Calculated mean nearest-neighbour distance and density for 8 crystals of space group P6_3/mmc that contain rhenium. Method MACE-MPA-0, program MACE. Mean atomic mass is not a calculated result. It follows from the formula.

| crystal | mean atomic mass (u) | mean nearest-neighbour distance (Å) | density (g/cm³) |
|---|---|---|---|
| ReB2 | 69.3 | 1.97 | 12.43 |
| BeReN2 | 55.8 | 2.01 | 11.11 |
| Sr3ReH7 | 41.5 | 2.05 | 4.48 |
| MgReN2 | 59.6 | 2.14 | 10.15 |
| Re2Si | 133.5 | 2.52 | 15.94 |
| HfRe2 | 183.6 | 2.75 | 17.61 |
| Re | 186.2 | 2.76 | 20.36 |
| Re3Mo | 163.6 | 2.77 | 17.60 |

Where the mean atomic mass is higher, the mean nearest-neighbour distance is mostly larger too. Exception: ReB2 has the higher mean atomic mass (69.3 u vs 41.5 u for Sr3ReH7), but its mean nearest-neighbour distance is smaller (1.97 Å vs 2.05 Å). Re3Mo has the largest mean nearest-neighbour distance in the table, 2.77 Å. ReB2 has the smallest, 1.97 Å.